Here we look at 6 point defects in crystals that contain barium. For each one, the table gives the maximum gap near the Fermi level, change in volume per atom and distance to the site's neighbours as calculated with PBE using CP2K 2026.2.

\begin{tabular}{lrrrrr}
\hline
crystal & crystal structure & defect & max. gap near the Fermi level (eV) & change in volume (\%) & mean distance to neighbours (Å) \\
\hline
BaTiO3 & Amm2 & 16.7\% Ni & 1.43 & -1.4 & 1.920 \\
Ba3Hf2SnO9 & P4/mmm & 11.1\% N & 1.38 & 1.3 & 2.154 \\
Ba2MgWO6 & Fm-3m & Sb-doped, cell of 40 atoms & 1.25 & 3.8 & 2.238 \\
BaZrO3 & P4/mmm & 16.7\% Cl, +1.5\% biaxial strain in the (001) plane & 2.95 & 3.6 & 2.415 \\
BaLi2MgAsPO8 & P3 & 25\% Hg & 0.97 & 6.9 & 2.616 \\
Ba3Zr2O7 & I4/mmm & 7.14\% As & 1.30 & 6.3 & 2.644 \\
\hline
\end{tabular}

- The largest maximum gap near the Fermi level belongs to BaZrO3 with 16.7% Cl, at 2.95 eV. At the other end sits BaLi2MgAsPO8 with 25% Hg, whose maximum gap near the Fermi level of 0.97 eV is the smallest in the table.
- Next, compare maximum gap near the Fermi level and change in volume per atom. In this table, a larger maximum gap near the Fermi level usually goes along with a smaller change in volume per atom.
- Exceptions do occur, such as BaZrO3 with 16.7% Cl compared with BaTiO3 with 16.7% Ni. With 2.95 eV against 1.43 eV, BaZrO3 with 16.7% Cl has the larger maximum gap near the Fermi level, but its change in volume per atom (3.6 %) is larger than that of BaTiO3 with 16.7% Ni (-1.4 %).